**Zinc vacancies in crystals that contain oxygen: defect formation energy and outward shift of the neighbours**

With r2SCAN in VASP, the defect formation energy and outward shift of the neighbours were calculated for 14 zinc vacancies in crystals that contain oxygen. The table collects the results.

| crystal | crystal structure | defect | defect formation energy (eV) | mean outward shift of neighbours (Å) |
|---|---|---|---|---|
| ZnSnO3 | R32 | Zn vacancy, cell of 39 atoms | 6.369 | 0.14 |
| MgZnO2 | R-3m | Zn vacancy, cell of 31 atoms | 5.376 | 0.11 |
| ZnCO3 | R-3c | Zn vacancy, cell of 39 atoms | 6.249 | 0.13 |
| Zn2Ni3O8 | P6_3mc | Zn vacancy (4-fold site), cell of 25 atoms | 5.524 | 0.02 |
| TiZn2O4 | P4_322 | Zn vacancy (6-fold site), cell of 27 atoms | 5.890 | 0.12 |
| ZnAl2O4 | spinel | Zn vacancy, cell of 27 atoms | 6.866 | 0.10 |
| ZnSiO3 | R32 | Zn vacancy, cell of 39 atoms | 5.048 | 0.07 |
| MgZn2O3 | P3m1 | Zn vacancy (site 2 of 4), cell of 35 atoms | 6.183 | 0.29 |
| ZnN2O6 | Pa-3 | Zn vacancy, cell of 35 atoms | 6.382 | 0.10 |
| ScZnInO4 | R3m | Zn vacancy, cell of 27 atoms | 6.123 | 0.27 |
| Ba2ZnWO6 | Fm-3m | Zn vacancy, cell of 39 atoms | 6.642 | 0.05 |
| Zn2SnO4 | spinel | Zn vacancy, cell of 27 atoms | 6.357 | 0.17 |
| Mg3ZnO4 | Pm-3m | Zn vacancy, cell of 31 atoms | 4.324 | 0.14 |
| ZnCdO2 | P3m1 | Zn vacancy (site 1 of 2), cell of 31 atoms | 6.178 | 0.21 |

The highest defect formation energy in the table belongs to the Zn vacancy in ZnAl2O4, at 6.866 eV, and the lowest to the Zn vacancy in Mg3ZnO4, at 4.324 eV. No clear connection between outward shift of the neighbours and defect formation energy can be seen in these data. Averaged over the 3 crystals that contain magnesium, the defect formation energy is 5.294 eV, against 6.148 eV for the rest.